# Crystals with the fluorite structure: calculated volume per atom, density and net spin moment per atom

We calculated the volume per atom, density and net spin moment per atom of 8 crystals with the fluorite structure with PBEsol in VASP 6.6.1. The results are collected in the table below. Unlike the other columns, the mean atomic mass is fixed by the formula and needs no calculation.

```
crystal	volume per atom (Å³)	density (g/cm³)	mean atomic mass (u)	net moment per atom (μB)
VO2	8.635	5.3	28	0.33
CrO2	8.401	5.5	28	0.67
TiF2	11.039	4.3	29	0.67
TiCl2	19.106	3.4	40	0.67
EuH2	13.656	6.2	51	2.31
TiBr2	23.075	5.0	69	0.67
EuCl2	26.459	4.7	74	2.33
CoRh2	14.455	10.1	88	1.00
```

EuCl2 has the largest net spin moment per atom, 2.33 μB. VO2 has the smallest, 0.33 μB. In general, the mean atomic mass is higher where the net spin moment per atom is larger, although there are exceptions. Compare EuH2 and TiBr2. EuH2 has the larger net spin moment per atom, 2.31 μB against 0.67 μB. Its mean atomic mass, however, is lower: 51 u against 69 u.